# Table of density and volume per atom for crystals that contain arsenic

The table lists the density and volume per atom of 8 crystals that contain arsenic, calculated with PBEsol+D4 in VASP 6.6.1. The values of mean atomic mass were taken from the formulas and were not part of the computed results.

| crystal | density (g/cm³) | volume per atom (Å³) | mean atomic mass (u) |
|---|---|---|---|
| BAs (P4/mmm) | 5.75 | 12.4 | 42.87 |
| BAs (zinc blende) | 5.32 | 13.4 | 42.87 |
| NbAs (I4_1md) | 8.23 | 16.9 | 83.91 |
| As2Se (I4_1/amd) | 6.17 | 20.5 | 76.27 |
| InAs (rock salt) | 7.12 | 22.1 | 94.87 |
| GaAs (wurtzite) | 5.42 | 22.2 | 72.32 |
| In3As (Cu3Au type) | 7.42 | 23.5 | 104.85 |
| InAs (zinc blende) | 5.68 | 27.7 | 94.87 |

Crystals with a larger volume per atom generally had a higher mean atomic mass, although the trend was not strict. For GaAs and NbAs, the relation was reversed: GaAs had the larger volume per atom (22.2 Å³, compared with 16.9 Å³), yet its mean atomic mass (72.32 u) was lower than that of NbAs (83.91 u).